# Calculated values of formation energy, basal-plane product of resistivity and mean free path and basal-plane Drude plasma energy for crystals of space group P-3m1

For 8 crystals of space group P-3m1, the table gives the formation energy, basal-plane product of resistivity and mean free path and basal-plane Drude plasma energy as we calculate them with PBE, using Quantum ESPRESSO. The column of mean atomic masses needs no calculation, since the formula fixes it.

```
crystal   formation energy (eV/atom)  mean atomic mass (u)  basal-plane product of resistivity and mean free path (×10⁻¹⁶ Ω m²)  basal-plane Drude plasma energy (eV)
Al3Co2Rh                       −0.71                 50.29                                                               17.538                                  4.14
Al3NiRu2                       −0.69                 56.96                                                               13.858                                  5.12
Sc2AlRu3                       −0.54                 70.02                                                               10.787                                  4.53
Al3RhRu2                       −0.81                 64.33                                                               10.514                                  5.65
Al3Co                          −0.13                 34.97                                                                9.096                                  6.08
Al3Ru                          −0.21                 45.50                                                                8.762                                  6.53
Al3Cu                          −0.04                 36.12                                                                7.769                                  8.92
Be2AlNi3                       −0.46                 36.85                                                                7.080                                  6.39
```

As a tendency, the table pairs a higher basal-plane Drude plasma energy with a smaller basal-plane product of resistivity and mean free path. Al3NiRu2 and Sc2AlRu3 go against this tendency. The basal-plane Drude plasma energy of Al3NiRu2 is higher (5.12 eV against 4.53 eV), yet its basal-plane product of resistivity and mean free path is larger (13.858 ×10⁻¹⁶ Ω m² against 10.787 ×10⁻¹⁶ Ω m²). Al3Cu has the highest basal-plane Drude plasma energy in the table, 8.92 eV, and Al3Co2Rh has the lowest basal-plane Drude plasma energy, 4.14 eV.